### Band gap, effective hole mass, volume per atom and density for a set of crystals of space group P2

We calculated the band gap, effective hole mass, volume per atom and density of 11 crystals of space group P2 with PBEsol in the unnamed plane-wave code and give the results in the table.

```
crystal	band gap (eV)	hole mass (mₑ)	volume per atom (Å³)	density (g/cm³)
Al2Ga2SbAs2P	0.406	0.141	23.535	4.37
Zn2TeSe	0.431	0.115	22.568	6.21
Zn6TeSe3S2	0.483	0.356	19.964	5.69
Zr2HfSi3O12	4.788	2.415	15.637	3.76
TaNbBi2O8	2.388	0.883	13.114	8.65
TaNbIn2O8	3.379	1.974	12.058	7.25
MgZrTa2O8	3.869	2.155	11.565	7.24
MgHfTa2O8	3.976	2.245	11.514	8.33
MgTiTa2O8	2.810	2.010	10.928	7.12
ZrTi3O8	2.792	2.184	10.665	4.71
SiCO4	6.422	3.935	9.553	3.02
```

- The volume per atom is largest for Al2Ga2SbAs2P (23.535 Å³) and smallest for SiCO4 (9.553 Å³).
- As a tendency, the crystals with the larger effective hole masses are those with the smaller volumes per atom, with some exceptions.
- Compare Zr2HfSi3O12 and MgTiTa2O8: the effective hole mass is 2.415 mₑ for Zr2HfSi3O12 and 2.010 mₑ for MgTiTa2O8, while the volume per atom is 15.637 Å³ and 10.928 Å³. So here the larger effective hole mass goes with the larger volume per atom.
- Replacing one element by the next heavier one of its group changes the volume per atom in both directions: MgTiTa2O8 10.928 Å³, MgZrTa2O8 11.565 Å³, MgHfTa2O8 11.514 Å³.
- The mean volume per atom is 11.879 Å³ for the 8 crystals that contain oxygen and 22.022 Å³ for those that do not.